Table of formation energy, band gap and volume per atom for crystals that contain scandium

The table lists the formation energy, band gap and volume per atom of 8 crystals that contain scandium, calculated with RPBE in SIESTA 5.4.2. The mean atomic mass is not a calculated result but follows from the chemical formula.

```json
[
  {"crystal": "ScAlGaN3", "structure": "Imm2", "formation energy (eV/atom)": -0.981, "band gap (eV)": 1.67, "volume per atom (Å³)": 10.227, "mean atomic mass (u)": 30.6},
  {"crystal": "ScAlN2", "structure": "I4_1/amd", "formation energy (eV/atom)": -1.478, "band gap (eV)": 1.00, "volume per atom (Å³)": 10.302, "mean atomic mass (u)": 25.0},
  {"crystal": "ScAlCu2O4", "structure": "P-3m1", "formation energy (eV/atom)": -2.038, "band gap (eV)": 1.67, "volume per atom (Å³)": 11.969, "mean atomic mass (u)": 32.9},
  {"crystal": "ScNbO4", "structure": "P2/c", "formation energy (eV/atom)": -2.992, "band gap (eV)": 3.35, "volume per atom (Å³)": 12.160, "mean atomic mass (u)": 33.6},
  {"crystal": "Sc2O3", "structure": "R-3c", "formation energy (eV/atom)": -3.441, "band gap (eV)": 4.11, "volume per atom (Å³)": 12.165, "mean atomic mass (u)": 27.6},
  {"crystal": "ScAlN2", "structure": "Pna2_1", "formation energy (eV/atom)": -1.537, "band gap (eV)": 3.07, "volume per atom (Å³)": 12.569, "mean atomic mass (u)": 25.0},
  {"crystal": "Lu2ScGa9", "structure": "P-3m1", "formation energy (eV/atom)": -0.455, "band gap (eV)": 0.00, "volume per atom (Å³)": 19.256, "mean atomic mass (u)": 85.2},
  {"crystal": "ScGeSbS4", "structure": "I-4m2", "formation energy (eV/atom)": -0.689, "band gap (eV)": 0.00, "volume per atom (Å³)": 23.380, "mean atomic mass (u)": 52.5}
]
```

Values of formation energy range from −3.441 eV/atom for Sc2O3 to −0.455 eV/atom for Lu2ScGa9. The band gap is usually smaller where the formation energy is higher. Exceptions exist. One is ScAlGaN3, whose formation energy of −0.981 eV/atom is higher than the −1.478 eV/atom of ScAlN2 (I4_1/amd), while its band gap of 1.67 eV is larger than the 1.00 eV of ScAlN2 (I4_1/amd). Averaged over the 3 crystals that contain oxygen, the formation energy is −2.824 eV/atom, against −1.028 eV/atom for the rest. As RPBE usually gives slightly larger volumes than measured, the densities here are likely slightly too low.